## Crystals of two elements: band gaps

This section reports the band gaps of 19 crystals of two elements. The values were computed at the PBE+D4 level using VASP. The geometries used here come from an earlier relaxation with PBE. Unlike the other columns, the mean atomic mass comes from the formula alone.

\begin{tabular}{lrr}
\hline
crystal & band gap (eV) & mean atomic mass (u) \\
\hline
Al2O3 (C2/m) & 4.503 & 20 \\
MgO (P6\_3mc) & 3.453 & 20 \\
Si3N4 (Fd-3m) & 3.334 & 20 \\
BaSe (rock salt) & 2.029 & 108 \\
Ga2O3 (C2/m) & 1.984 & 37 \\
AlP (wurtzite) & 1.960 & 29 \\
GaN (wurtzite) & 1.713 & 42 \\
AlP (zinc blende) & 1.628 & 29 \\
GaP (zinc blende) & 1.587 & 50 \\
AgI (zinc blende) & 1.345 & 117 \\
BP (zinc blende) & 1.243 & 21 \\
ZnO (wurtzite) & 0.727 & 41 \\
In2Se3 (Imm2) & 0.220 & 93 \\
Au3Bi (Pmmn) & 0.000 & 200 \\
GaAu (Pnma) & 0.000 & 133 \\
AlCu3 (Pmmn) & 0.000 & 54 \\
LuSe (rock salt) & 0.000 & 127 \\
AlAu (R-3m) & 0.000 & 112 \\
InAg3 (I4/mmm) & 0.000 & 110 \\
\hline
\end{tabular}

Where the mean atomic mass is higher, the band gap is mostly smaller. The tendency does not hold for BaSe and BP. Of the two, BaSe has the higher mean atomic mass, at 108 u compared with 21 u. Its band gap, however, is larger: 2.029 eV compared with 1.243 eV. AgI and AlCu3 likewise do not follow the tendency. With 117 u, AgI has a higher mean atomic mass than AlCu3, which reaches 54 u. The band gap of AgI is nonetheless larger, at 1.345 eV against 0.000 eV. Down the group, the band gap does not change in one direction: BP 1.243 eV, AlP (zinc blende) 1.628 eV, GaP 1.587 eV.